**Crystals of space group R3m that contain phosphorus, estimated Vickers hardness, elastic constant C12 and volume per atom**

The table below lists 12 crystals of space group R3m that contain phosphorus with their estimated Vickers hardness, elastic constant C12 and volume per atom. All values were calculated with PBEsol in the unnamed plane-wave code.

| crystal | estimated Vickers hardness (GPa) | C12 (GPa) | volume per atom (Å³) |
|---|---|---|---|
| AlIn3Sb3P | 3.62 | 33.47 | 30.620 |
| In4SbP3 | 3.65 | 46.38 | 27.548 |
| Ga4SbAs2P | 5.79 | 42.54 | 23.421 |
| Al2In3P5 | 5.51 | 49.25 | 23.335 |
| Ga3In2As2P3 | 5.75 | 42.89 | 23.212 |
| Al4SbAsP2 | 5.83 | 45.48 | 23.036 |
| Al3In2AsP4 | 5.75 | 49.89 | 22.814 |
| AlGa3InP5 | 6.90 | 48.96 | 21.190 |
| AlGa4P5 | 7.76 | 51.53 | 20.184 |
| Al3B2AsP4 | 8.64 | 50.72 | 17.225 |
| AlB3As2P2 | 8.78 | 38.42 | 14.290 |
| AlB4As2P3 | 13.56 | 43.89 | 13.940 |

Looking at the volume per atom column, the values range from 13.940 Å³ for AlB4As2P3 up to 30.620 Å³ for AlIn3Sb3P. The estimated Vickers hardness and the volume per atom tend to move in opposite directions: where the estimated Vickers hardness is higher, the volume per atom is usually smaller. Ga4SbAs2P and Ga3In2As2P3 go against this tendency. With an estimated Vickers hardness of 5.79 GPa, Ga4SbAs2P is above Ga3In2As2P3 (5.75 GPa), while the volume per atom of Ga4SbAs2P, 23.421 Å³, is larger than that of Ga3In2As2P3, 23.212 Å³. If you take only the 3 crystals that contain boron, the mean volume per atom is 15.152 Å³, compared with 23.929 Å³ for the rest.